What follows is a table of 14 point defects in crystals that contain iron. The distance to the site's neighbours and maximum atomic spin moment in it were calculated at the PBE level with Quantum ESPRESSO.

| crystal | crystal structure | defect | mean distance to neighbours (Å) | max. spin moment of an atom (μB) |
|---|---|---|---|---|
| AlFeNiRu | F-43m | Ir-doped, cell of 32 atoms | 2.558 | 2.983 |
| FeNi3 | Cu3Au type | 12.5% Zn | 2.536 | 2.971 |
| Zr2FeCo3 | R-3m | 25% Na | 2.920 | 2.269 |
| FeNiPt | P3m1 | 25% Co, −1% biaxial strain in the (0001) plane | 2.611 | 2.919 |
| HfFe2 | cubic Laves | 25% Mn | 2.484 | 1.917 |
| FeBO3 | R-3c | Ni-doped, cell of 40 atoms | 2.057 | 3.732 |
| Fe | bcc | 12.5% Mn | 2.450 | 2.244 |
| FeRh | CsCl type | 12.5% Mn | 2.630 | 3.743 |
| TiFe | CsCl type | 25% Co | 2.563 | 0.756 |
| Fe3Pt | Cu3Au type | 16.7% Co | 2.631 | 2.789 |
| FeCo2Si | Heusler | 25% Ge | 2.477 | 2.854 |
| FePd3 | Cu3Au type | 25% Mn | 2.771 | 3.938 |
| BaFeF4 | Cmc2_1 | Ni-doped, cell of 24 atoms | 2.130 | 3.492 |
| FeCo | CsCl type | Mn-doped, cell of 32 atoms | 2.486 | 3.111 |

The maximum atomic spin moment ranges from 0.756 μB for TiFe with 25% Co up to 3.938 μB for FePd3 with 25% Mn. In this table I can't see any clear relation between distance to the site's neighbours and maximum atomic spin moment. Although Ir-doped AlFeNiRu and TiFe with 25% Co nearly match in distance to the site's neighbours (2.558 Å, 2.563 Å), their maximum atomic spin moment values of 2.983 μB and 0.756 μB are clearly apart.